### Table of band gap, lattice parameter a and density for crystals with the rock-salt structure that contain chlorine

Listed below are 7 crystals with the rock-salt structure that contain chlorine with their band gap, lattice parameter a and density, as calculated with MS2 in GPAW. The mean atomic mass came from the formula alone and needed no calculation.

| crystal | band gap (eV) | a (Å) | mean atomic mass (u) | density (g/cm³) |
|---|---|---|---|---|
| LiCl | 7.34 | 5.086 | 21 | 2.140 |
| AuCl | 0.00 | 5.537 | 116 | 9.094 |
| AgCl | 1.16 | 5.540 | 72 | 5.600 |
| NaCl | 5.96 | 5.585 | 29 | 2.228 |
| TlCl | 2.40 | 6.391 | 120 | 6.101 |
| RbCl | 5.60 | 6.604 | 60 | 2.788 |
| CsCl | 5.54 | 6.996 | 84 | 3.266 |

The largest band gap was calculated for LiCl, at 7.34 eV, and the smallest band gap for AuCl, at 0.00 eV. A larger band gap mostly went together with a lower density. Compared with AgCl, TlCl had a larger band gap, 2.40 eV against 1.16 eV, but a higher density, 6.101 g/cm³ against 5.600 g/cm³, contrary to the tendency.